### Summary of defect formation energy, outward shift of the neighbours and maximum shift of a host atom across aluminium vacancies in crystals that contain aluminium

The table below gives the defect formation energy, outward shift of the neighbours and maximum shift of a host atom of 14 aluminium vacancies in crystals that contain aluminium, all calculated with MACE-MPA-0 in MACE.

\begin{tabular}{lrrrrr}
\hline
crystal & crystal structure & defect & defect formation energy (eV) & mean outward shift of neighbours (Å) & max. shift of a host atom (Å) \\
\hline
Al2Ga2InN5 & Cm & Al vacancy (site 2 of 2), cell of 29 atoms & 8.649 & 0.27 & 0.325 \\
AlGa2InO6 & R3 & Al vacancy, cell of 39 atoms & 11.637 & 0.20 & 0.225 \\
Y2Al3N5 & R-3m & Al vacancy (site 1 of 2), cell of 39 atoms & 5.710 & 0.16 & 0.227 \\
AlF3 & ReO3 type & Al vacancy, cell of 31 atoms & 17.291 & 0.06 & 0.064 \\
ZnAl2S4 & spinel & Al vacancy, cell of 27 atoms & 6.063 & 0.04 & 0.087 \\
ThAl8Fe4 & I4/mmm & Al vacancy (14-fold site), cell of 25 atoms & 1.916 & -0.01 & 0.263 \\
AlInPt & I-4m2 & Al vacancy, +3.6\% biaxial strain in the (001) plane, cell of 23 atoms & 1.805 & -0.01 & 0.140 \\
Al2Cu & CdI2 type & Al vacancy, cell of 26 atoms & 0.578 & -0.03 & 0.056 \\
AlCo & C2/m & Al vacancy, cell of 35 atoms & 2.797 & -0.03 & 0.077 \\
BaAl4 & Immm & Al vacancy (4-fold site), −3\% biaxial strain in the (100) plane, cell of 24 atoms & 0.683 & -0.04 & 0.187 \\
Al2Pd3 & I4/mmm & Al vacancy, cell of 24 atoms & 2.164 & -0.04 & 0.074 \\
MnAl2Ni & P4/mmm & Al vacancy, cell of 31 atoms & 2.622 & -0.05 & 0.077 \\
ScAl2 & cubic Laves & Al vacancy, cell of 23 atoms & 0.792 & -0.10 & 0.113 \\
Al2SbAs & P-4m2 & Al vacancy, cell of 31 atoms & 1.963 & -0.24 & 0.410 \\
\hline
\end{tabular}

On the whole, crystals with a higher defect formation energy also have a larger outward shift of the neighbours, though not without exceptions. The Al vacancy in Al2SbAs goes against this: its defect formation energy is higher than that of the Al vacancy in Al2Cu (1.963 eV against 0.578 eV), yet its outward shift of the neighbours is smaller (−0.24 Å against −0.03 Å). The outward shift of the neighbours ranges from −0.24 Å for the Al vacancy in Al2SbAs up to 0.27 Å for the Al vacancy in Al2Ga2InN5.

All defects here are neutral, with energies given for exchange of atoms with the pure elements.